Density and mean nearest-neighbour distance across crystals that contain oxygen

Listed are 8 crystals that contain oxygen with their density and mean nearest-neighbour distance, as calculated with MACE-MPA-0 in MACE. Mean atomic masses follow from the chemical formulas and are not results of the calculations.

| crystal | density (g/cm³) | mean atomic mass (u) | mean nearest-neighbour distance (Å) |
|---|---|---|---|
| Bi4TeSO4 (P4/nmm) | 9.128 | 105.96 | 2.53 |
| BaSrHfTiO6 (P4mm) | 6.663 | 54.73 | 2.17 |
| LaTiTaO6 (P312) | 6.202 | 51.52 | 2.04 |
| BaSrVSnO6 (P3m1) | 5.215 | 49.06 | 2.13 |
| Zr4SO7 (Pmm2) | 5.251 | 42.41 | 2.10 |
| Mg6CuO7 (R-3m) | 3.942 | 22.95 | 2.12 |
| Fe2P3H3O9 (P6_3/m) | 2.586 | 20.68 | 1.54 |
| CaBe3O4 (P-62c) | 2.718 | 16.39 | 1.69 |

Of the crystals listed, Bi4TeSO4 has the largest mean nearest-neighbour distance (2.53 Å) and Fe2P3H3O9 the smallest mean nearest-neighbour distance (1.54 Å). In most cases, the mean nearest-neighbour distance increases as the mean atomic mass does. The trend does not hold for LaTiTaO6 and Mg6CuO7. With 51.52 u against 22.95 u, the mean atomic mass of LaTiTaO6 is higher, while its mean nearest-neighbour distance, 2.04 Å against 2.12 Å, is smaller.

Some of these crystals exist only on paper, and calculations of this kind cannot show which of them can be made.